I calculated the elastic constant C44, shear modulus and maximum zone-centre phonon frequency without LO shift for 12 crystals of two elements with PBEsol, using SIESTA, and put the results in the table below.

```json
[
  {"crystal": "SnSe (rock salt)", "C44 (GPa)": 19.13, "shear modulus (GPa)": 32.5, "max. phonon at Γ, no LO shift (cm⁻¹)": 43.83},
  {"crystal": "AlSb (wurtzite)", "C44 (GPa)": 23.05, "shear modulus (GPa)": 28.6, "max. phonon at Γ, no LO shift (cm⁻¹)": 322.39},
  {"crystal": "InP (wurtzite)", "C44 (GPa)": 26.18, "shear modulus (GPa)": 31.4, "max. phonon at Γ, no LO shift (cm⁻¹)": 327.03},
  {"crystal": "La3Pb (Cu3Au type)", "C44 (GPa)": 33.49, "shear modulus (GPa)": 24.1, "max. phonon at Γ, no LO shift (cm⁻¹)": 118.78},
  {"crystal": "Si5Pb (P3m1)", "C44 (GPa)": 36.14, "shear modulus (GPa)": 36.4, "max. phonon at Γ, no LO shift (cm⁻¹)": 475.46},
  {"crystal": "VCr (CsCl type)", "C44 (GPa)": 44.01, "shear modulus (GPa)": 67.6, "max. phonon at Γ, no LO shift (cm⁻¹)": 325.22},
  {"crystal": "ZrO2 (P4_2/nmc)", "C44 (GPa)": 45.17, "shear modulus (GPa)": 87.1, "max. phonon at Γ, no LO shift (cm⁻¹)": 646.20},
  {"crystal": "SrSi2 (P4_132)", "C44 (GPa)": 45.54, "shear modulus (GPa)": 28.6, "max. phonon at Γ, no LO shift (cm⁻¹)": 425.08},
  {"crystal": "Li3Ge (Fm-3m)", "C44 (GPa)": 48.18, "shear modulus (GPa)": 27.8, "max. phonon at Γ, no LO shift (cm⁻¹)": 419.73},
  {"crystal": "YZn (CsCl type)", "C44 (GPa)": 51.00, "shear modulus (GPa)": 37.0, "max. phonon at Γ, no LO shift (cm⁻¹)": 166.47},
  {"crystal": "GaN (wurtzite)", "C44 (GPa)": 90.44, "shear modulus (GPa)": 105.0, "max. phonon at Γ, no LO shift (cm⁻¹)": 676.23},
  {"crystal": "BAs (zinc blende)", "C44 (GPa)": 138.73, "shear modulus (GPa)": 119.9, "max. phonon at Γ, no LO shift (cm⁻¹)": 690.00}
]
```

Going up in maximum zone-centre phonon frequency without LO shift, the elastic constant C44 mostly goes up as well: a higher maximum zone-centre phonon frequency without LO shift tends to come with a higher elastic constant C44. Si5Pb and YZn go against it. The maximum zone-centre phonon frequency without LO shift of Si5Pb is higher than that of YZn (475.46 cm⁻¹ and 166.47 cm⁻¹), but the elastic constant C44 of Si5Pb is lower: 36.14 GPa compared with 51.00 GPa. The highest elastic constant C44 here belongs to BAs, at 138.73 GPa. The lowest elastic constant C44 belongs to SnSe, at 19.13 GPa.